# Films that contain sodium compared by surface energy and band gap

This entry covers 15 films that contain sodium. Their surface energy and band gap were calculated with PBE, using GPAW 26.7.0.

| crystal | crystal structure | film | surface energy (J/m²) | band gap (eV) |
|---|---|---|---|---|
| CsNaCl2(11-20) | R-3m | 4.4 Å | 0.097 | 4.5 |
| NaI(001) | rock salt | 12.8 Å | 0.088 | 3.7 |
| NaVO3(001) | C2/c | 8.4 Å | 0.350 | 2.9 |
| NaS2(110) | I-42d | 3.4 Å | 0.202 | 2.3 |
| Na2MnCl4(010) | Pbam | 12.0 Å | 0.198 | 2.1 |
| Na4MgTe2Cl2(100) | I4/mmm | 5.9 Å | 0.086 | 2.0 |
| Na4SnS4(001) | P-42_1c | 14.0 Å | 0.349 | 2.0 |
| Na2S(110) | antifluorite | 7.0 Å | 0.395 | 2.0 |
| NaMgAs(001) | P4/nmm | 7.2 Å | 0.262 | 1.0 |
| Na5SrCaP3(100) | I-4m2 | 5.0 Å | 0.325 | 0.7 |
| KNaGe7(11-20) | P3m1 | 6.3 Å | 0.285 | 0.0 |
| Na3Sb(10-10) | P6_3/mmc | 9.3 Å | 0.595 | 0.0 |
| NaYZnN2(100) | I4mm | 7.1 Å | 1.011 | 0.0 |
| Na2LiSn(10-10) | P6_3/mmc | 13.0 Å | 0.481 | 0.0 |
| NaMo3S3(0001) | P6_3/m | 6.6 Å | 0.965 | 0.0 |

The surface energy is highest for NaYZnN2(100), with 1.011 J/m². It is lowest for Na4MgTe2Cl2(100), with 0.086 J/m². Where the band gap is larger, the surface energy is mostly lower. Compare NaVO3(001) with Na4MgTe2Cl2(100). The band gap of NaVO3(001) is larger, at 2.9 eV versus 2.0 eV. Its surface energy, at 0.350 J/m² versus 0.086 J/m², is higher all the same. Split the table into the 3 crystals that contain chlorine and the rest. The mean surface energy is 0.127 J/m² for the first group and 0.442 J/m² for the second.